### Point defects in crystals that contain carbon: density of states near the Fermi level, defect formation energy, maximum shift of a host atom and outward shift of the neighbours

The table lists density of states near the Fermi level, defect formation energy, maximum shift of a host atom and outward shift of the neighbours for 8 point defects in crystals that contain carbon, calculated with PBEsol in Quantum ESPRESSO 7.5.

```json
[
  {"crystal": "Ti2InC", "crystal structure": "P6_3/mmc", "defect": "Ti-on-In antisite, cell of 32 atoms", "DOS within 0.4 eV of the Fermi level (states/eV per atom)": 0.5, "defect formation energy (eV)": 1.4, "max. shift of a host atom (Å)": 0.0, "mean outward shift of neighbours (Å)": 0.0},
  {"crystal": "NbVCN", "crystal structure": "P3m1", "defect": "Nb vacancy, −1.5% biaxial strain in the (0001) plane, cell of 35 atoms", "DOS within 0.4 eV of the Fermi level (states/eV per atom)": 0.4, "defect formation energy (eV)": 3.4, "max. shift of a host atom (Å)": 0.1, "mean outward shift of neighbours (Å)": 0.0},
  {"crystal": "HfNb2CN2", "crystal structure": "P-3m1", "defect": "Nb-on-Hf antisite, cell of 24 atoms", "DOS within 0.4 eV of the Fermi level (states/eV per atom)": 0.4, "defect formation energy (eV)": 1.5, "max. shift of a host atom (Å)": 0.1, "mean outward shift of neighbours (Å)": 0.0},
  {"crystal": "TiNbCN", "crystal structure": "P4/mmm", "defect": "Ti vacancy, cell of 31 atoms", "DOS within 0.4 eV of the Fermi level (states/eV per atom)": 0.4, "defect formation energy (eV)": 4.3, "max. shift of a host atom (Å)": 0.1, "mean outward shift of neighbours (Å)": 0.0},
  {"crystal": "Ti2CN", "crystal structure": "R-3m", "defect": "N vacancy, cell of 31 atoms", "DOS within 0.4 eV of the Fermi level (states/eV per atom)": 0.3, "defect formation energy (eV)": 2.9, "max. shift of a host atom (Å)": 0.1, "mean outward shift of neighbours (Å)": 0.1},
  {"crystal": "TiTaC2", "crystal structure": "R-3m", "defect": "Ti vacancy, cell of 31 atoms", "DOS within 0.4 eV of the Fermi level (states/eV per atom)": 0.3, "defect formation energy (eV)": 7.7, "max. shift of a host atom (Å)": 0.1, "mean outward shift of neighbours (Å)": 0.1},
  {"crystal": "Zr3CN2", "crystal structure": "P-3m1", "defect": "Zr vacancy (site 3 of 3), cell of 35 atoms", "DOS within 0.4 eV of the Fermi level (states/eV per atom)": 0.2, "defect formation energy (eV)": 4.0, "max. shift of a host atom (Å)": 0.1, "mean outward shift of neighbours (Å)": 0.1},
  {"crystal": "Si3Ge3C2", "crystal structure": "P3m1", "defect": "Si-on-C antisite (next to 3 Ge and 1 Si), cell of 32 atoms", "DOS within 0.4 eV of the Fermi level (states/eV per atom)": 0.1, "defect formation energy (eV)": -0.1, "max. shift of a host atom (Å)": 0.2, "mean outward shift of neighbours (Å)": 0.2}
]
```

The table shows a tendency for the outward shift of the neighbours to be smaller in crystals whose density of states near the Fermi level is higher. The Si-on-C antisite in Si3Ge3C2 has the lowest density of states near the Fermi level in the table, at 0.1 states/eV per atom. The highest density of states near the Fermi level, 0.5 states/eV per atom, is found for the Ti-on-In antisite in Ti2InC.

Defect energies are for neutral defects, with atoms exchanged with the pure elements.